### Calculated surface energy and density of states near the Fermi level for films with (100) faces

So what we're looking at is surface energy and density of states near the Fermi level for 8 films with (100) faces, all calculated with r2SCAN in GPAW.

```
crystal         crystal structure   film  surface energy (J/m²)  DOS within 0.2 eV of the Fermi level (states/eV per atom)
Cd3Os4Si3(100)               C2/m  7.0 Å                   1.40                                                       0.75
TaW(100)                     Cmmm  6.4 Å                   3.76                                                       1.36
RuB2(100)                    Pmmn  8.6 Å                   2.66                                                       0.27
HfNiGe2(100)               Pmn2_1  7.8 Å                   1.35                                                       0.52
Pd4S(100)                 P-42_1c  5.1 Å                   1.04                                                       1.00
NiSi(100)                    Pmmn  4.4 Å                   1.58                                                       0.31
IrRuO4(100)               P-42_1m  8.9 Å                   2.12                                                       0.75
CaPd2Ge2(100)              I4/mmm  6.4 Å                   1.08                                                       0.52
```

Knowing the surface energy of a crystal in this table doesn't really tell you much about its density of states near the Fermi level.